Crystals that contain oxygen and their calculated effective electron mass and band gap

For 8 crystals that contain oxygen, the effective electron mass and band gap were computed at the PBEsol level with GPAW 26.7.0 with local orbitals. The results are collected in the table. The geometries used here had been relaxed with r2SCAN. The mean atomic mass given in the table is derived from the formula, not from the calculations.

| crystal | structure | mean atomic mass (u) | electron mass (mₑ) | band gap (eV) |
|---|---|---|---|---|
| SiGe3O8 | C2/m | 31.16 | 0.289 | 2.13 |
| ZrHfSn2O8 | P-1 | 52.93 | 0.386 | 2.43 |
| TiSnO3 | I4/m | 42.91 | 0.979 | 1.21 |
| ZrHfSn2O8 | P2_1 | 52.93 | 0.389 | 2.43 |
| Sn2OF5 | C2/m | 43.55 | 0.471 | 1.89 |
| HfTiGe2O8 | C2/m | 41.63 | 0.485 | 1.25 |
| Zr2SiSnO8 | Imm2 | 38.10 | 0.444 | 2.23 |
| Ca2TaBiO6 | C2/m | 56.61 | 0.455 | 2.17 |

Crystals with a larger band gap tend to have a smaller effective electron mass. An exception is formed by ZrHfSn2O8 (P2_1) and SiGe3O8: the band gap of ZrHfSn2O8 (P2_1) (2.43 eV) is larger than that of SiGe3O8 (2.13 eV), yet its effective electron mass (0.389 mₑ) is larger than that of SiGe3O8 (0.289 mₑ). Among the crystals listed, TiSnO3 has the largest effective electron mass, at 0.979 mₑ, and SiGe3O8 the smallest, at 0.289 mₑ.